Mean nearest-neighbour distance, band gap, ionisation energy and electron affinity in films that contain arsenic, calculated values

We tabulate the mean nearest-neighbour distance, band gap, ionisation energy and electron affinity for 16 films that contain arsenic. Every entry was calculated. The method is PBE, and the program is VASP.

| crystal | crystal structure | film | mean nearest-neighbour distance (Å) | band gap (eV) | ionisation energy (eV) | electron affinity (eV) |
|---|---|---|---|---|---|---|
| Al4AsP3(11-20) | R3m | 5.9 Å | 2.37 | 0.4 | 5.5 | 5.11 |
| Al4GaAs4P(11-20) | R3m | 6.0 Å | 2.43 | 0.4 | 5.4 | 4.97 |
| GaInAsN(11-20) | R3m | 5.6 Å | 2.18 | 0.2 | 4.7 | 4.53 |
| Ga3In2As5(11-20) | R3m | 6.3 Å | 2.52 | 0.5 | 5.0 | 4.52 |
| Al2AsP(010) | Cm | 11.9 Å | 2.39 | 1.1 | 5.5 | 4.37 |
| GaIn5As6(010) | Cm | 13.0 Å | 2.60 | 0.5 | 4.8 | 4.34 |
| AlAs(110) | zinc blende | 22.3 Å | 2.47 | 1.0 | 5.3 | 4.32 |
| AlInBAs3(11-20) | P3m1 | 7.9 Å | 2.31 | 0.8 | 5.0 | 4.21 |
| Al3GaAs3P(11-20) | R3m | 8.0 Å | 2.42 | 1.2 | 5.3 | 4.16 |
| Al4InAs2P3(11-20) | R3m | 8.0 Å | 2.39 | 1.3 | 5.5 | 4.16 |
| GaIn2AsP2(010) | Imm2 | 8.3 Å | 2.50 | 0.9 | 5.0 | 4.07 |
| GaIn2As3(100) | Imm2 | 8.5 Å | 2.54 | 0.9 | 4.9 | 4.05 |
| Al2Ga4Sb4AsP(010) | – | 9 Å, P at the surface | 2.55 | 0.7 | 4.7 | 4.03 |
| Al5AsP4(11-20) | R3m | 3.9 Å | 2.32 | 2.2 | 6.0 | 3.74 |
| Al4GaSb2As3(11-20) | R3m | 4.2 Å | 2.47 | 1.6 | 5.3 | 3.68 |
| AlIn4As3P2(11-20) | R3m | 4.2 Å | 2.51 | 1.8 | 5.3 | 3.57 |

Crystals with a larger band gap mostly have a smaller electron affinity. This is a tendency, not a strict rule. Compare Al2AsP(010) with Al2Ga4Sb4AsP(010). The band gap is larger for Al2AsP(010), at 1.1 eV against 0.7 eV. The electron affinity of Al2AsP(010), 4.37 eV, is nevertheless larger than that of Al2Ga4Sb4AsP(010), 4.03 eV. The mean band gap is 1.1 eV for the 11 crystals that contain aluminium. It is 0.6 eV for the others.